For 13 films that contain zirconium, we calculated the density of states near the Fermi level and work function with WC as implemented in GPAW 26.7.0. All structures were first relaxed with PBE, a method other than the one used here.

| crystal | crystal structure | film | DOS within 0.2 eV of the Fermi level (states/eV per atom) | work function (eV) |
|---|---|---|---|---|
| ZrC(001) | rock salt | 9.4 Å | 0.183 | 4.01 |
| ZrTa2C3(10-10) | P-3m1 | 11.1 Å | 0.280 | 4.47 |
| ZrHfN2(110) | P4/mmm | 11.4 Å | 0.322 | 2.38 |
| Zr2SiC(010) | – | 8 Å, C at the surface | 0.381 | 2.96 |
| ZrHfSi2(010) | P2_1/m | 7.6 Å | 0.474 | 3.64 |
| ZrSi(010) | Cmcm | 19.9 Å | 0.582 | 3.27 |
| ZrTiSi2(100) | – | 8 Å, Ti at the surface | 0.596 | 3.77 |
| ZrInCuBi(100) | P4/nmm | 6.3 Å | 0.618 | 4.08 |
| Zr2TiTaSi4(100) | – | 8 Å, Ta at the surface | 0.628 | 3.92 |
| Zr2BC(10-10) | R-3m | 5.8 Å | 0.693 | 3.81 |
| Zr2CuOs(110) | P4/mmm | 9.2 Å | 0.779 | 4.01 |
| Zr2AlSi(010) | – | 8 Å, Al at the surface | 0.839 | 4.01 |
| ZrTe(001) | Pnma | 10.6 Å | 0.879 | 3.84 |

For these crystals, knowing the density of states near the Fermi level says little about the work function. Across the table, the work function spans from 2.38 eV for ZrHfN2(110) up to 4.47 eV for ZrTa2C3(10-10).